The table below lists 10 point defects in crystals that contain niobium with their distance to the site's neighbours, density of states near the Fermi level, change in volume per atom and substitution energy, all calculated with r2SCAN in VASP.

```json
[
  {"crystal": "NbN", "crystal structure": "WC type", "defect": "Sb-doped, cell of 36 atoms", "mean distance to neighbours (Å)": 2.383, "DOS within 0.4 eV of the Fermi level (states/eV per atom)": 0.08, "change in volume (%)": 1.210, "substitution energy (eV)": 5.7},
  {"crystal": "Nb3Mo13", "crystal structure": "Pm-3m", "defect": "Re-doped, cell of 32 atoms", "mean distance to neighbours (Å)": 2.736, "DOS within 0.4 eV of the Fermi level (states/eV per atom)": 0.47, "change in volume (%)": -0.211, "substitution energy (eV)": -0.1},
  {"crystal": "Nb2MoCN2", "crystal structure": "P-6m2", "defect": "Ru-doped, cell of 24 atoms", "mean distance to neighbours (Å)": 2.291, "DOS within 0.4 eV of the Fermi level (states/eV per atom)": 0.37, "change in volume (%)": 0.506, "substitution energy (eV)": 3.0},
  {"crystal": "Ta3Nb", "crystal structure": "Fm-3m", "defect": "Ti-doped, cell of 32 atoms", "mean distance to neighbours (Å)": 2.866, "DOS within 0.4 eV of the Fermi level (states/eV per atom)": 1.29, "change in volume (%)": -0.200, "substitution energy (eV)": 0.2},
  {"crystal": "Ta2NbIr", "crystal structure": "Heusler", "defect": "Ti-doped, cell of 32 atoms", "mean distance to neighbours (Å)": 2.785, "DOS within 0.4 eV of the Fermi level (states/eV per atom)": 0.48, "change in volume (%)": -0.341, "substitution energy (eV)": 0.3},
  {"crystal": "Ti2NbAl9", "crystal structure": "C2/m", "defect": "Ga-doped, cell of 36 atoms", "mean distance to neighbours (Å)": 2.812, "DOS within 0.4 eV of the Fermi level (states/eV per atom)": 0.33, "change in volume (%)": -0.141, "substitution energy (eV)": 0.1},
  {"crystal": "TaNb2N3", "crystal structure": "Amm2", "defect": "W-doped, cell of 30 atoms", "mean distance to neighbours (Å)": 2.202, "DOS within 0.4 eV of the Fermi level (states/eV per atom)": 0.08, "change in volume (%)": -0.475, "substitution energy (eV)": 1.8},
  {"crystal": "Hf3NbC4", "crystal structure": "R-3m", "defect": "S-doped, cell of 32 atoms", "mean distance to neighbours (Å)": 2.464, "DOS within 0.4 eV of the Fermi level (states/eV per atom)": 0.20, "change in volume (%)": 2.331, "substitution energy (eV)": -0.2},
  {"crystal": "Ta4NbC5", "crystal structure": "C2/m", "defect": "W-doped, cell of 30 atoms", "mean distance to neighbours (Å)": 2.229, "DOS within 0.4 eV of the Fermi level (states/eV per atom)": 0.31, "change in volume (%)": -0.442, "substitution energy (eV)": 1.9},
  {"crystal": "Nb3Al", "crystal structure": "Pm-3n", "defect": "W-doped, cell of 32 atoms", "mean distance to neighbours (Å)": 2.973, "DOS within 0.4 eV of the Fermi level (states/eV per atom)": 1.16, "change in volume (%)": -0.521, "substitution energy (eV)": 0.3}
]
```

Crystals with a larger distance to the site's neighbours tend to have a higher density of states near the Fermi level as well, though not in every case. The trend does not hold for Sb-doped NbN and W-doped Ta4NbC5. The distance to the site's neighbours is 2.383 Å for Sb-doped NbN and 2.229 Å for W-doped Ta4NbC5, while the density of states near the Fermi level is 0.08 states/eV per atom for Sb-doped NbN, which is lower than the 0.31 states/eV per atom of W-doped Ta4NbC5.

The distance to the site's neighbours is largest for W-doped Nb3Al (2.973 Å) and smallest for W-doped TaNb2N3 (2.202 Å). The mean distance to the site's neighbours is 2.292 Å for the group of 3 crystals that contain nitrogen, against 2.695 Å outside that group.